### Crystals that contain aluminium, with computed net spin moment per atom and band gap

The table below lists the net spin moment per atom and band gap of 6 crystals that contain aluminium, as calculated with PBEsol+U in VASP. Prior to these calculations, each crystal structure was relaxed with PBE. No calculation is needed for the mean atomic mass, which is determined by the formula of each crystal.

| crystal | structure | net moment per atom (μB) | band gap (eV) | mean atomic mass (u) |
|---|---|---|---|---|
| Mn2AlO4 | I4_1/amd | 0.0 | 0.0 | 29 |
| AlFe2BiO6 | R3 | 0.0 | 1.8 | 44 |
| Ba4Nb2AlFeO12 | Amm2 | 0.2 | 0.9 | 50 |
| Gd2AlGaO6 | R-3 | 1.4 | 4.5 | 51 |
| GdAl7Au3 | R-3c | 0.6 | 0.0 | 85 |
| KEuAl2Au2 | Cm | 1.2 | 0.0 | 106 |

The mean atomic mass and the net spin moment per atom are seen to rise together in most cases, so that crystals with a higher mean atomic mass tend to show a larger net spin moment per atom. If GdAl7Au3 is compared with Gd2AlGaO6, the tendency is seen to be reversed. The mean atomic mass of GdAl7Au3 (85 u) is higher than that of Gd2AlGaO6 (51 u), whereas its net spin moment per atom (0.6 μB) is smaller than that of Gd2AlGaO6 (1.4 μB). Although the mean atomic mass is almost equal for Ba4Nb2AlFeO12 (50 u) and Gd2AlGaO6 (51 u), a clear difference in net spin moment per atom is found, 0.2 μB compared with 1.4 μB.